This table lists the transverse speed of sound and minimum optical phonon frequency of 11 crystals of space group Amm2. All values were calculated with PET-OMat-S in UPET.

```
crystal     transverse speed of sound (km/s)  min. optical phonon at Γ (cm⁻¹)
AlB3N4                                 7.857                            307.2
VWB2                                   4.377                            218.7
Si7Ge                                  4.661                             89.7
WGeO5                                  3.555                             83.2
MnZn3Te3Se                             1.853                             35.2
PdPt5SiGe2                             1.651                             43.6
CoNi2B3                                3.980                            135.1
WMoSi2Ge2                              3.863                            140.8
Mn3Ru3Ge2                              2.461                             56.7
Ti3Ta2VN6                              3.966                            121.1
IrRu5WMo                               3.142                             98.9
```

The highest minimum optical phonon frequency belongs to AlB3N4 (307.2 cm⁻¹). The lowest minimum optical phonon frequency belongs to MnZn3Te3Se (35.2 cm⁻¹). Crystals with a higher transverse speed of sound tend to have a higher minimum optical phonon frequency as well.

The tendency does not always hold. For Si7Ge the transverse speed of sound is 4.661 km/s, for WMoSi2Ge2 it is 3.863 km/s. The minimum optical phonon frequency of Si7Ge is 89.7 cm⁻¹, which is lower than the 140.8 cm⁻¹ of WMoSi2Ge2. Among the crystals that contain boron, 3 in all, the mean minimum optical phonon frequency is 220.3 cm⁻¹. Among the others it is 83.7 cm⁻¹.